Crystals of space group P-43m: Young's modulus and density

Here are Young's modulus and density for 9 crystals of space group P-43m. The calculations used MACE-MPA-0 and were carried out in MACE.

```
crystal      Young's modulus (GPa)  density (g/cm³)
SnC7                           308            5.476
TaSi3C4                        206            5.686
Hf4Ni4SiGe3                    194            9.988
Al5Ga3Au4                       83            8.283
Ga3InSb4                        59            5.367
Na3Li5Se4                       37            2.670
Na3LiCl4                        11            1.594
Na3LiI4                          7            2.832
Na3LiBr4                         6            2.445
```

Where the Young's modulus is higher, the density is usually higher too. SnC7 and Hf4Ni4SiGe3 run against this tendency. The Young's modulus of SnC7 is higher, at 308 GPa against 194 GPa. Yet its density is lower, at 5.476 g/cm³ against 9.988 g/cm³. The density ranges from 1.594 g/cm³ for Na3LiCl4 to 9.988 g/cm³ for Hf4Ni4SiGe3.